## Density and volume per atom across crystals that contain aluminium

This table gives calculated density and volume per atom for 10 crystals that contain aluminium. The calculations used HSE06+D3 and were run in VASP. The mean atomic mass is not a calculated result. It follows from the formula.

| crystal | structure | mean atomic mass (u) | density (g/cm³) | volume per atom (Å³) |
|---|---|---|---|---|
| AlSiPS | P3m1 | 29.53 | 2.277 | 21.5 |
| AlGePS | P3m1 | 40.66 | 3.039 | 22.2 |
| AlSnPS | P3m1 | 52.18 | 3.501 | 24.7 |
| AlSe | P6_3/mmc | 52.98 | 3.462 | 25.4 |
| Al2SeS | Cm | 41.25 | 2.683 | 25.5 |
| Al3InSe4 | Cm | 63.96 | 4.011 | 26.5 |
| Al5In3Se8 | Cm | 69.45 | 4.263 | 27.0 |
| Al2TeSe | P3m1 | 65.13 | 3.809 | 28.4 |
| AlIn3Se4 | Cm | 85.92 | 4.953 | 28.8 |
| Al2Te5 | C2/m | 98.85 | 4.976 | 33.0 |

The largest volume per atom belongs to Al2Te5 (33.0 Å³), the smallest volume per atom to AlSiPS (21.5 Å³). Ordering the crystals by rising volume per atom puts them roughly in order of rising mean atomic mass too. Compare Al2SeS and AlSnPS. The volume per atom is 25.5 Å³ for Al2SeS and 24.7 Å³ for AlSnPS, so Al2SeS has the larger volume per atom. Still, its mean atomic mass of 41.25 u is lower than the 52.18 u of AlSnPS. Along AlSiPS 21.5 Å³, AlGePS 22.2 Å³, AlSnPS 24.7 Å³, where only one element changes down its group, the volume per atom climbs step by step.